## Results for crystals that contain zirconium: band gap, volume per atom and density

The table below holds the band gap, volume per atom and density of 7 crystals that contain zirconium, obtained from TM calculations performed in VASP. The mean atomic mass requires no calculation, as the formula determines it.

| crystal | structure | band gap (eV) | volume per atom (Å³) | density (g/cm³) | mean atomic mass (u) |
|---|---|---|---|---|---|
| Ba2ScZrO6 | Fm-3m | 0.0 | 14.8 | 5.68 | 50.7 |
| ZrTiNbN3 | Imm2 | 0.0 | 10.8 | 7.04 | 45.7 |
| MgZrTlIr | F-43m | 0.7 | 18.1 | 11.77 | 128.0 |
| MgZrInIr | F-43m | 0.8 | 17.7 | 9.90 | 105.6 |
| Ba2ZrPbO6 | Fm-3m | 2.5 | 15.3 | 7.25 | 66.9 |
| BaZrO3 | cubic perovskite | 3.3 | 14.9 | 6.17 | 55.3 |
| ZrO2 | P4_2/nmc | 4.1 | 11.3 | 6.02 | 41.1 |

A higher density mostly goes with a higher mean atomic mass. Compared with Ba2ScZrO6, ZrTiNbN3 has a higher density, 7.04 g/cm³ against 5.68 g/cm³, and nevertheless a lower mean atomic mass, 45.7 u against 50.7 u.

The lower density of Ba2ScZrO6 relative to ZrTiNbN3 arises from its larger volume per atom, 14.8 Å³ compared with 10.8 Å³. This outweighs its higher mean atomic mass. Crystals that contain oxygen, 4 in number, average 6.28 g/cm³ in density, while the rest average 9.57 g/cm³. With 11.77 g/cm³, MgZrTlIr shows the highest density. Ba2ScZrO6 shows the lowest, with 5.68 g/cm³.